Table of effective electron mass and band gap: crystals that contain tin

For each of 7 crystals that contain tin, the table lists the effective electron mass and band gap. These are computed values, obtained with PBE+U as implemented in SIESTA 5.4.2.

```
crystal      structure  electron mass (mₑ)  band gap (eV)
Ba3ZrTiSnO9       Amm2                0.57            2.6
TiSnPb2O6         P4mm                0.51            1.9
BaSrTiSnO6         I-4                0.48            2.5
Zr2SnPb3O9        Amm2                0.39            2.6
SrCaSn2O6         Imm2                0.36            1.5
Ba2TiSnO6         Amm2                0.31            1.4
Si2GeSnO8         Immm                0.26            1.6
```

There is a tendency for the band gap to be larger when the effective electron mass is larger. One exception is TiSnPb2O6. Its effective electron mass is larger than that of Zr2SnPb3O9 (0.51 mₑ against 0.39 mₑ), and still its band gap, at 1.9 eV, is smaller than that of Zr2SnPb3O9, at 2.6 eV.